The 10 crystals of space group R-3m in the table below were treated with MACE-MPA-0 in MACE, and their calculated Young's modulus, elastic constant C44 and elastic constant C12 are listed.

```json
[
  {"crystal": "Zr3CrN4", "Young's modulus (GPa)": 296, "C44 (GPa)": 123, "C12 (GPa)": 155.8},
  {"crystal": "ZrV4N5", "Young's modulus (GPa)": 250, "C44 (GPa)": 120, "C12 (GPa)": 169.8},
  {"crystal": "Ni3Pd", "Young's modulus (GPa)": 226, "C44 (GPa)": 80, "C12 (GPa)": 148.7},
  {"crystal": "Y3AlN4", "Young's modulus (GPa)": 217, "C44 (GPa)": 95, "C12 (GPa)": 133.3},
  {"crystal": "TiNiSi4", "Young's modulus (GPa)": 161, "C44 (GPa)": 81, "C12 (GPa)": 74.2},
  {"crystal": "CoNi2IrSi8", "Young's modulus (GPa)": 131, "C44 (GPa)": 51, "C12 (GPa)": 137.2},
  {"crystal": "Ni3RuSi8", "Young's modulus (GPa)": 100, "C44 (GPa)": 40, "C12 (GPa)": 132.0},
  {"crystal": "Cd7Se5S2", "Young's modulus (GPa)": 71, "C44 (GPa)": 29, "C12 (GPa)": 42.3},
  {"crystal": "MgAl", "Young's modulus (GPa)": 63, "C44 (GPa)": 28, "C12 (GPa)": 38.9},
  {"crystal": "ZnPbSe2", "Young's modulus (GPa)": 36, "C44 (GPa)": 23, "C12 (GPa)": 55.1}
]
```

Zr3CrN4 shows the highest Young's modulus (296 GPa) and ZnPbSe2 the lowest (36 GPa). In general, the Young's modulus tends to be higher where the elastic constant C44 is higher. This tendency is not without exceptions. Y3AlN4 has a higher elastic constant C44 than Ni3Pd (95 GPa against 80 GPa), yet its Young's modulus is lower (217 GPa against 226 GPa). Of the crystals in the table, 3 contain nitrogen. Their mean Young's modulus is 254 GPa, whereas the remaining crystals average 113 GPa.